Each row of the table is one of 11 crystals of space group P2_1/c that contain oxygen, with its lattice parameter a and minimum direct gap as obtained from PBEsol calculations in CP2K.

```
crystal  a (Å)  minimum direct gap (eV)
GeSnO4    5.53                    0.472
SrBiO3    6.00                    0.859
CaBiO3    5.81                    1.031
TiGeO4    5.42                    1.376
WO3       5.33                    1.449
ZrGeO4    5.56                    2.307
HfGeO4    5.53                    2.337
SiGeO4    5.14                    2.464
ScTaO4    5.68                    2.671
ZrHfO4    5.81                    3.616
Ca2GeO4   5.88                    3.788
```

The lattice parameter a ranges from 5.14 Å for SiGeO4 to 6.00 Å for SrBiO3. For these crystals, the minimum direct gap does not follow the lattice parameter a in any clear way. For GeSnO4 the lattice parameter a is 5.53 Å, and for ZrGeO4 it is 5.56 Å, which is almost the same. The minimum direct gap, on the other hand, is 0.472 eV for GeSnO4 and 2.307 eV for ZrGeO4. The series TiGeO4 5.42 Å, ZrGeO4 5.56 Å, HfGeO4 5.53 Å differs only in one element, taken further down the same group each time. Along it, the lattice parameter a does not change in one direction throughout.